The table below lists the density of states near the Fermi level, distance to the site's neighbours and change in volume per atom of 8 point defects in crystals that contain tin, all calculated with r2SCAN+rVV10 in VASP 6.6.1.

| crystal | crystal structure | defect | DOS within 0.4 eV of the Fermi level (states/eV per atom) | mean distance to neighbours (Å) | change in volume (%) |
|---|---|---|---|---|---|
| Sn3Te4 | R-3m | As-doped, cell of 28 atoms | 0.46 | 2.991 | −0.7 |
| CuAuSn2 | R3 | Zn-doped, cell of 24 atoms | 0.33 | 2.739 | −0.7 |
| Hf2SnC | P6_3/mmc | 25% Y | 0.32 | 2.451 | 6.2 |
| TaSnSe4 | P2/m | Bi-doped, cell of 24 atoms | 0.29 | 2.861 | 1.3 |
| PtSnSe4 | P-3m1 | Ga-doped, cell of 24 atoms | 0.20 | 2.616 | −5.1 |
| Si4SnC | P3m1 | B-doped, −1.6% biaxial strain in the (0001) plane, cell of 24 atoms | 0.17 | 2.143 | 0.7 |
| WSnSe2S2 | P3m1 | Mo-doped, cell of 24 atoms | 0.15 | 2.532 | 0.0 |
| CuSn3O4 | P4mm | 8.33% Al | 0.11 | 1.831 | 0.5 |

The table spans density of states near the Fermi level values from 0.11 states/eV per atom for CuSn3O4 with 8.33% Al up to 0.46 states/eV per atom for As-doped Sn3Te4. Crystals with a larger distance to the site's neighbours tend to have a higher density of states near the Fermi level as well, though there are exceptions. Counterexample: Ga-doped PtSnSe4, distance to the site's neighbours 2.616 Å, density of states near the Fermi level 0.20 states/eV per atom, against Hf2SnC with 25% Y, distance to the site's neighbours 2.451 Å, density of states near the Fermi level 0.32 states/eV per atom. The distance to the site's neighbours is larger for Ga-doped PtSnSe4, the density of states near the Fermi level lower.